Results for the outward shift of the neighbours, maximum shift of a host atom and defect formation energy of point defects in crystals that contain zirconium

For 13 point defects in crystals that contain zirconium, the outward shift of the neighbours, maximum shift of a host atom and defect formation energy were computed at the PBE+D3(BJ) level with VASP. The values are given in the table.

| crystal | crystal structure | defect | mean outward shift of neighbours (Å) | max. shift of a host atom (Å) | defect formation energy (eV) |
|---|---|---|---|---|---|
| ZrHfTe2S2 | Pm | Zr-on-Hf antisite (site 2 of 2), cell of 24 atoms | 0.03 | 0.036 | -0.09 |
| ZrTiSe4 | P2/m | Ti-on-Zr antisite, cell of 24 atoms | -0.10 | 0.099 | 0.66 |
| ZrPtTeSe3 | P3m1 | Se-on-Pt antisite, cell of 24 atoms | 0.13 | 0.189 | 1.55 |
| ZrBr3 | P6_3/mcm | Br vacancy, cell of 23 atoms | 0.10 | 0.153 | 1.78 |
| ZrS2 | CdI2 type | Zr vacancy, cell of 26 atoms | 0.14 | 0.981 | 1.97 |
| ZrMoTeS3 | P3m1 | S vacancy (site 1 of 6), cell of 35 atoms | 0.37 | 1.475 | 2.82 |
| ZrSnSe2S2 | P3m1 | Se vacancy (next to 3 Zr), cell of 23 atoms | 0.09 | 0.090 | 3.42 |
| ZrHf3Te2Se6 | Pm | Se vacancy (site 5 of 6), cell of 23 atoms | 0.07 | 0.080 | 3.87 |
| ZrWMo2S8 | Pmm2 | S-on-Mo antisite (site 2 of 2), cell of 24 atoms | 0.05 | 0.085 | 5.28 |
| ZrHf2Se3S3 | P3m1 | Hf vacancy (site 2 of 2), cell of 35 atoms | 0.18 | 1.059 | 6.47 |
| ZrHf3Se8 | P-3m1 | Hf vacancy (site 2 of 2), cell of 35 atoms | -0.13 | 0.140 | 7.27 |
| ZrHf3S8 | C2/m | Hf vacancy (site 2 of 2), cell of 23 atoms | -0.03 | 0.072 | 9.23 |
| ZrIN | R-3m | Zr vacancy, cell of 23 atoms | 0.18 | 0.192 | 9.62 |

The data showed a general tendency for the maximum shift of a host atom to be larger where the outward shift of the neighbours was larger. Against this tendency, the outward shift of the neighbours of the Se vacancy in ZrHf3Te2Se6 (0.07 Å) exceeded that of the Hf vacancy in ZrHf3Se8 (-0.13 Å), while the maximum shift of a host atom of the Se vacancy in ZrHf3Te2Se6, at 0.080 Å, was smaller than that of the Hf vacancy in ZrHf3Se8, at 0.140 Å. The largest outward shift of the neighbours in the table was found for the S vacancy in ZrMoTeS3, at 0.37 Å, and the smallest for the Hf vacancy in ZrHf3Se8, at -0.13 Å. Neutral defects were assumed throughout. Atoms added or removed were exchanged with the pure elements when computing defect energies.